## Point defects in crystals that contain oxygen: maximum atomic spin moment and maximum gap near the Fermi level

I calculated the maximum atomic spin moment and maximum gap near the Fermi level of 6 point defects in crystals that contain oxygen with BLYP, using SIESTA 5.4.2, and collected the results in the table below. I took the crystal structures as relaxed with HSE06 and did not relax them again.

| crystal | crystal structure | defect | max. spin moment of an atom (μB) | max. gap near the Fermi level (eV) |
|---|---|---|---|---|
| Si2N2O | Cmc2_1 | Au-doped, cell of 40 atoms | 0.329 | 3.7 |
| Y2CN2O2 | P6_3/mmc | C vacancy, cell of 41 atoms | 0.813 | 2.7 |
| TaBiO4 | P-1 | Zr-doped, cell of 24 atoms | 0.193 | 2.5 |
| BaAl2O4 | P6_322 | 25% Pb | 0.234 | 2.5 |
| Ba2LaNbO6 | C2/m | P-doped, cell of 40 atoms | 0.560 | 1.4 |
| SnO2 | Pbcn | Cd-doped, cell of 24 atoms | 0.259 | 1.0 |

The maximum gap near the Fermi level ranges from 1.0 eV for Cd-doped SnO2 up to 3.7 eV for Au-doped Si2N2O. Knowing the maximum atomic spin moment of a crystal in this table tells little about its maximum gap near the Fermi level.